Overview of effective hole mass, bulk modulus and mean nearest-neighbour distance in crystals of three elements

All 6 crystals of three elements in the table were calculated in the unnamed plane-wave code with PBEsol, and the effective hole mass, bulk modulus and mean nearest-neighbour distance given are the resulting values.

| crystal | structure | hole mass (mₑ) | bulk modulus (GPa) | mean nearest-neighbour distance (Å) |
|---|---|---|---|---|
| LaTaO4 | P2/c | 1.86 | 147 | 2.002 |
| Si3CO8 | C2 | 2.24 | 33 | 1.522 |
| LiTaO3 | R-3c | 1.69 | 158 | 1.971 |
| Si5Ge6Sn | C2 | 0.13 | 75 | 2.412 |
| SiGe3O8 | C2/m | 1.27 | 244 | 1.826 |
| ZnBe3Se4 | P-43m | 0.36 | 76 | 2.261 |

The mean nearest-neighbour distance and the effective hole mass run roughly against each other in this table, in that a larger mean nearest-neighbour distance usually comes with a smaller effective hole mass. One exception is LaTaO4 against SiGe3O8: LaTaO4 has the larger mean nearest-neighbour distance (2.002 Å against 1.826 Å), yet its effective hole mass is larger, at 1.86 mₑ compared with 1.27 mₑ. Si5Ge6Sn has the largest mean nearest-neighbour distance in the table, at 2.412 Å, while Si3CO8 has the smallest mean nearest-neighbour distance, at 1.522 Å.